Each of the 10 crystals of space group Pm that contain copper in the table has its formation energy, density, density of states near the Fermi level and mean nearest-neighbour distance from a calculation with PBE, run in CP2K 2026.2.

```
crystal,formation energy (eV/atom),density (g/cm³),DOS within 0.2 eV of the Fermi level (states/eV per atom),mean nearest-neighbour distance (Å)
Ti2CoCu,-0.197,6.559,0.995,2.56
Zr2CoCu,-0.237,7.434,0.925,2.66
Ni3Cu3Sn2,-0.001,8.983,0.550,2.58
Al5Co2Cu,-0.227,4.929,0.387,2.47
Cu3AgPt2,-0.064,13.249,0.378,2.64
In3CuAg2Sn2,0.059,7.524,0.377,2.77
Al5Ni2Cu,-0.299,4.798,0.340,2.50
CuAg2Sn,0.059,9.015,0.293,2.83
Al5CuPt2,-0.521,8.104,0.282,2.56
Al5CuRh2,-0.507,5.839,0.270,2.57
```

The mean nearest-neighbour distance and the density tend to rise together: a larger mean nearest-neighbour distance usually comes with a higher density. Zr2CoCu and Ni3Cu3Sn2 go against the tendency. With 2.66 Å against 2.58 Å, the mean nearest-neighbour distance of Zr2CoCu is larger, while its density, 7.434 g/cm³, is lower than that of Ni3Cu3Sn2, 8.983 g/cm³. Of all entries, CuAg2Sn shows the largest mean nearest-neighbour distance and Al5Co2Cu the smallest mean nearest-neighbour distance.